Calculated density and mean nearest-neighbour distance of crystals of two elements

For 12 crystals of two elements I have computed the density and mean nearest-neighbour distance with r2SCAN, using the unnamed code. The results are collected in the table below. Note that only the mean atomic mass is not calculated here: it is determined by the formula.

```
crystal            mean atomic mass (u)  density (g/cm³)  mean nearest-neighbour distance (Å)
AuPt (P4/nmm)                       196             19.9                                 2.80
ZnPb3 (I4/mmm)                      172             10.2                                 3.39
VIr3 (P6_3/mmc)                     157             18.9                                 2.67
RhBi (NiAs type)                    156             12.3                                 2.78
Pd3Pt (P-6m2)                       129             14.2                                 2.74
Cs3As (Fm-3m)                       118              4.5                                 3.83
TaC (zinc blende)                    96             11.5                                 2.08
LaZn2 (P6/mmm)                       90              6.5                                 2.85
AlSn (NiAs type)                     73              5.1                                 2.84
SiGe3 (P3m1)                         61              4.6                                 2.42
GaN (R-3m)                           42              5.8                                 1.75
Si7C (P-43m)                         26              2.5                                 2.13
```

The highest density in the table belongs to AuPt and the lowest to Si7C. On the whole, crystals with a higher density also have a higher mean atomic mass, although the rule is not without exceptions. Consider Pd3Pt and ZnPb3. The density is 14.2 g/cm³ for Pd3Pt and 10.2 g/cm³ for ZnPb3, so Pd3Pt has the higher density. Its mean atomic mass, however, is lower: 129 u, as against 172 u. Comparing ZnPb3 with Pd3Pt, the heavier atoms of ZnPb3 are outweighed by the larger space they fill. With a volume per atom of 27.828 Å³ against 15.077 Å³, ZnPb3 ends up as the less dense crystal.